# Point defects in crystals that contain chlorine and their maximum gap near the Fermi level and maximum shift of a host atom

We use GPAW with PBE to calculate the maximum gap near the Fermi level and maximum shift of a host atom of 7 point defects in crystals that contain chlorine. The table shows the results.

<table>
<tr><th>crystal</th><th>crystal structure</th><th>defect</th><th>max. gap near the Fermi level (eV)</th><th>max. shift of a host atom (Å)</th></tr>
<tr><td>K2NaCl3</td><td>P-3m1</td><td>H interstitial, cell of 25 atoms</td><td>2.237</td><td>0.043</td></tr>
<tr><td>Bi4BrCl3O4</td><td>Amm2</td><td>Bi vacancy (site 2 of 3), cell of 23 atoms</td><td>2.607</td><td>0.332</td></tr>
<tr><td>Li5PCl2</td><td>P2/m</td><td>Li vacancy (site 1 of 5), cell of 31 atoms</td><td>1.621</td><td>0.344</td></tr>
<tr><td>CaClF</td><td>–</td><td>F vacancy (site 1 of 3), sheet, cell of 35 atoms</td><td>4.995</td><td>0.458</td></tr>
<tr><td>Na2BrCl</td><td>R-3m</td><td>Na interstitial, cell of 29 atoms</td><td>4.067</td><td>0.478</td></tr>
<tr><td>AgCl</td><td>Immm</td><td>Ag interstitial, +3% biaxial strain in the (110) plane, cell of 33 atoms</td><td>0.517</td><td>0.579</td></tr>
<tr><td>BaCl2</td><td>Pnma</td><td>Ba vacancy, cell of 23 atoms</td><td>4.644</td><td>0.705</td></tr>
</table>

At 4.995 eV, the maximum gap near the Fermi level of the F vacancy in CaClF is the largest maximum gap near the Fermi level in the table. The smallest maximum gap near the Fermi level belongs to the Ag interstitial in AgCl, with 0.517 eV. We find no clear connection between the maximum gap near the Fermi level and the maximum shift of a host atom of these crystals.